The maximum atomic spin moment and formation energy of 9 crystals of space group I-4 appear in the table that follows. They come from calculations with PBEsol, carried out in VASP. The mean atomic mass is not a result of the calculations. It follows directly from the chemical formula.

```
crystal     mean atomic mass (u)  max. spin moment of an atom (μB)  formation energy (eV/atom)
SrCaHfIrO6                 59.44                             0.528                      -2.597
SrCaHfRuO6                 50.33                             1.383                      -2.687
Gd2WSiO8                   54.53                             6.788                      -3.037
MgCo4O5                    34.00                             2.513                      -1.086
SrZrOsPbO6                 67.23                             1.396                      -2.194
MnGa2S4                    46.09                             4.144                      -0.650
Li4VO4                     15.86                             0.853                      -2.120
CdNiCl4                    52.15                             1.403                      -0.718
ErYV2O8                    40.50                             2.869                      -3.038
```

The largest maximum atomic spin moment in the table belongs to Gd2WSiO8, at 6.788 μB, and the smallest to SrCaHfIrO6, at 0.528 μB. Setting the maximum atomic spin moment against the mean atomic mass, we find no consistent pattern in these crystals. Averaged over the 3 crystals that contain strontium, the maximum atomic spin moment comes to 1.102 μB, compared with 3.095 μB for the rest.